## Point defects in crystals that contain yttrium: defect formation energy, outward shift of the neighbours and maximum shift of a host atom

The table lists the defect formation energy, outward shift of the neighbours and maximum shift of a host atom of 10 point defects in crystals that contain yttrium, as calculated with r2SCAN in the unnamed code.

```
crystal	crystal structure	defect	defect formation energy (eV)	mean outward shift of neighbours (Å)	max. shift of a host atom (Å)
YInN2	P4/mmm	Y-on-In antisite, cell of 32 atoms	-4.4	0.01	0.0
YCu	CsCl type	Cu vacancy, cell of 31 atoms	0.6	-0.01	0.0
Y2InTl5	I4/mmm	In vacancy, cell of 31 atoms	0.7	-0.05	0.1
LuYB4C4	P4/m	C vacancy, cell of 39 atoms	3.6	0.06	0.5
LaYAl6	P-6m2	La vacancy, cell of 47 atoms	3.8	-0.22	0.3
Y3Al2GaIn2N8	Cm	N vacancy (next to 2 Al, 1 Ga and 3 Y), cell of 31 atoms	3.8	0.05	0.3
BaY2O4	spinel	O vacancy, cell of 27 atoms	6.7	0.09	0.1
La5YO9	Cm	O vacancy (site 4 of 9), cell of 44 atoms	6.8	0.09	0.1
YGaO3	R32	Ga vacancy, cell of 39 atoms	8.4	0.20	1.2
LaYGeO5	Pc	Ge vacancy (site 1 of 2), cell of 31 atoms	9.6	0.30	1.0
```

Crystals that contain oxygen, 4 in number, have a mean maximum shift of a host atom of 0.6 Å. For the others the mean is 0.2 Å. Crystals with a higher defect formation energy tend to have a larger maximum shift of a host atom as well. An exception is the O vacancy in La5YO9: its defect formation energy is higher than that of the C vacancy in LuYB4C4 (6.8 eV against 3.6 eV), yet its maximum shift of a host atom is smaller (0.1 Å against 0.5 Å).

With atoms exchanged with the pure elements as reference, the energies of the neutral defects are given.